Computed density, minimum optical phonon frequency, maximum zone-centre phonon frequency without LO shift and lattice parameter a across crystals of the CdI2 type

This table holds calculated density, minimum optical phonon frequency, maximum zone-centre phonon frequency without LO shift and lattice parameter a for 8 crystals of the CdI2 type. The method was rev-vdW-DF2, and the program was Quantum ESPRESSO 7.5.

| crystal | density (g/cm³) | min. optical phonon at Γ (cm⁻¹) | max. phonon at Γ, no LO shift (cm⁻¹) | a (Å) |
|---|---|---|---|---|
| MgI2 | 4.5 | 65 | 257.57 | 4.1691 |
| PtTe2 | 9.9 | 104 | 170.29 | 4.0849 |
| ZrTe2 | 6.4 | 100 | 215.37 | 3.9392 |
| HfTe2 | 8.0 | 95 | 178.42 | 3.9325 |
| TiTe2 | 6.3 | 100 | 266.92 | 3.7619 |
| ZrS2 | 3.8 | 152 | 318.68 | 3.6562 |
| HfS2 | 6.1 | 149 | 327.17 | 3.6142 |
| PdO2 | 6.7 | 480 | 564.08 | 3.0891 |

A higher maximum zone-centre phonon frequency without LO shift usually goes with a smaller lattice parameter a in this table. Compare MgI2 and HfTe2. MgI2 has the higher maximum zone-centre phonon frequency without LO shift, 257.57 cm⁻¹ against 178.42 cm⁻¹. Its lattice parameter a, 4.1691 Å, is still larger than the 3.9325 Å of HfTe2.